**Minimum direct gap, ionisation energy and electron affinity in a set of films that contain oxygen**

The following table gives the minimum direct gap, ionisation energy and electron affinity for 9 films that contain oxygen. The values are results of PBE calculations run in VASP. The underlying structures are those obtained from an earlier relaxation with PBEsol.

```
crystal         crystal structure    film  minimum direct gap (eV)  ionisation energy (eV)  electron affinity (eV)
SiO2(0001)                 P3_121  16.4 Å                      3.9                     8.4                     4.5
Li2ScInO4(100)              I-4m2   8.5 Å                      3.0                     5.3                     2.6
HfTiO4(100)                 I-4m2   5.8 Å                      2.9                     6.6                     4.0
AlInO3(010)                    Cc  12.1 Å                      2.2                     6.5                     4.4
TiO2(001)                I4_1/amd   4.8 Å                      2.2                     6.1                     4.3
SnO2(0001)                 P3_221   8.3 Å                      1.9                     7.4                     5.5
InHO2(100)                 Pmn2_1   4.9 Å                      1.6                     6.1                     4.5
CdSnO3(0001)                  R-3  15.0 Å                      1.5                     6.4                     4.8
TiSiO4(100)                  Cmmm   9.4 Å                      0.7                     7.5                     6.7
```

The crystals SiO2(0001) and TiSiO4(100) mark the two ends of the range in minimum direct gap, with 3.9 eV and 0.7 eV, respectively. The minimum direct gap and the electron affinity show a broad tendency to run in opposite directions. Crystals with a larger minimum direct gap mostly have a smaller electron affinity. A counterexample is provided by SiO2(0001) and TiO2(001). The former has the larger minimum direct gap, 3.9 eV as opposed to 2.2 eV, but the larger electron affinity, 4.5 eV as opposed to 4.3 eV.